# The elastic constant C12, band gap and elastic constant C11 of crystals that contain oxygen

The table lists the elastic constant C12, band gap and elastic constant C11 of 6 crystals that contain oxygen, calculated with PBEsol in Quantum ESPRESSO 7.5.

```
crystal           structure  C12 (GPa)  band gap (eV)  C11 (GPa)
ScInO3     cubic perovskite         78            0.0     262.69
InAgO                P4/mmm         81            0.0      95.99
Mg2HgO3              I4/mmm         97            0.0     243.08
Sr2TaAlO6             Fm-3m        114            3.7     325.05
NbGaO4                I-4m2        137            1.8     329.83
AlO                  I4/mmm        212            2.6     176.61
```

Crystals with a higher elastic constant C12 tend to have a larger band gap as well, though not without exception. Not every pair follows the tendency. NbGaO4 has the higher elastic constant C12 (137 GPa, compared with 114 GPa for Sr2TaAlO6), yet its band gap is smaller (1.8 eV, compared with 3.7 eV).